Here are 8 crystals that contain silicon. The transverse speed of sound, elastic constant C12 and elastic constant C44 in each row come from PET-MAD-S 1.6 calculations run in UPET 0.3.1.

| crystal | transverse speed of sound (km/s) | C12 (GPa) | C44 (GPa) |
|---|---|---|---|
| SrMgSi (P-6m2) | 3.0 | 31.4 | 22 |
| Si3As3N (P6_3/m) | 3.2 | 52.1 | 41 |
| Si9Ge5 (R3m) | 3.8 | 48.5 | 45 |
| Zr10AlGaSi6 (P-31m) | 3.6 | 73.5 | 70 |
| TiNbSi2 (R-3m) | 3.3 | 73.4 | 108 |
| TiTa2Si2 (P4/mbm) | 3.6 | 82.8 | 128 |
| Si4SnC5 (I-4m2) | 6.0 | 22.4 | 188 |
| SiC5 (P-3m1) | 9.6 | 131.9 | 284 |

The transverse speed of sound ranges from 3.0 km/s for SrMgSi up to 9.6 km/s for SiC5. Crystals with a higher elastic constant C44 mostly have a higher transverse speed of sound too. Compare TiNbSi2 and Si9Ge5. The elastic constant C44 of TiNbSi2 is higher, 108 GPa against 45 GPa, but its transverse speed of sound is lower: 3.3 km/s against 3.8 km/s.